### Density, minimum direct gap and volume per atom for crystals of space group I4/mmm

Calculations with PBE+D3(BJ) in CP2K supplied the density, minimum direct gap and volume per atom shown here for 8 crystals of space group I4/mmm.

```
crystal    density (g/cm³)  minimum direct gap (eV)  volume per atom (Å³)
K2MgH4               1.650                    4.005                  15.3
Rb3Na2Br5            3.238                    3.744                  36.0
Ca4SbI5              3.740                    1.931                  40.7
Bi2SO2               8.941                    1.515                  17.9
Ca4Sb2O              3.977                    1.108                  25.0
Ca4Bi2O              5.365                    1.042                  26.3
Ba8As4H2O            5.012                    0.762                  31.3
Ba8Bi4H2O            6.058                    0.542                  35.7
```

Among all entries, Bi2SO2 shows the highest density (8.941 g/cm³) and K2MgH4 the lowest (1.650 g/cm³). Minimum direct gap and density tend to move in opposite directions here: where the minimum direct gap is larger, the density is usually lower. Consider Bi2SO2 and Ba8As4H2O. Although the minimum direct gap of Bi2SO2 is larger (1.515 eV against 0.762 eV), its density is higher: 8.941 g/cm³ against 5.012 g/cm³. Crystals that contain bismuth, 3 in all, reach a mean density of 6.788 g/cm³. The remaining ones come to 3.523 g/cm³.